## Table of distance to the site's neighbours and change in volume per atom, point defects in crystals that contain sulfur

Set: 11 point defects in crystals that contain sulfur. Quantities: distance to the site's neighbours and change in volume per atom. Source: PBE+D3(BJ) calculations in the unnamed plane-wave code.

```json
[
  {"crystal": "TaSeS", "crystal structure": "P3m1", "defect": "I-doped, cell of 36 atoms", "mean distance to neighbours (Å)": 2.8087, "change in volume (%)": 1.54},
  {"crystal": "Sn2Se3S", "crystal structure": "P3m1", "defect": "25% Bi", "mean distance to neighbours (Å)": 2.8516, "change in volume (%)": 1.12},
  {"crystal": "VWSe2S2", "crystal structure": "P3m1", "defect": "Nb-doped, cell of 24 atoms", "mean distance to neighbours (Å)": 2.5015, "change in volume (%)": 0.76},
  {"crystal": "Al2SeS", "crystal structure": "P-6m2", "defect": "I-doped, cell of 72 atoms", "mean distance to neighbours (Å)": 2.7667, "change in volume (%)": 0.73},
  {"crystal": "GeSeS", "crystal structure": "P-3m1", "defect": "4.17% In", "mean distance to neighbours (Å)": 2.6857, "change in volume (%)": 0.64},
  {"crystal": "HfNbSnS6", "crystal structure": "P3m1", "defect": "Se-doped, cell of 36 atoms", "mean distance to neighbours (Å)": 2.6408, "change in volume (%)": 0.56},
  {"crystal": "ZrSn2SeS5", "crystal structure": "P3m1", "defect": "2.86% As", "mean distance to neighbours (Å)": 2.6765, "change in volume (%)": -0.03},
  {"crystal": "WSeS", "crystal structure": "P3m1", "defect": "As-doped, cell of 48 atoms", "mean distance to neighbours (Å)": 2.5421, "change in volume (%)": -0.04},
  {"crystal": "NbWSeS3", "crystal structure": "P3m1", "defect": "11.1% As", "mean distance to neighbours (Å)": 2.5595, "change in volume (%)": -0.24},
  {"crystal": "NbMoSe2S2", "crystal structure": "P-6m2", "defect": "P-doped, cell of 24 atoms", "mean distance to neighbours (Å)": 2.4251, "change in volume (%)": -0.60},
  {"crystal": "Hf2SeS3", "crystal structure": "P3m1", "defect": "As-doped, cell of 24 atoms", "mean distance to neighbours (Å)": 2.6386, "change in volume (%)": -0.65}
]
```

Top of the range in distance to the site's neighbours: Sn2Se3S with 25% Bi, 2.8516 Å. Bottom: P-doped NbMoSe2S2, 2.4251 Å. A larger change in volume per atom usually goes with a larger distance to the site's neighbours in this table. Nb-doped VWSe2S2 goes against this. Its change in volume per atom is larger than that of ZrSn2SeS5 with 2.86% As (0.76 % against -0.03 %). Yet its distance to the site's neighbours is smaller (2.5015 Å against 2.6765 Å).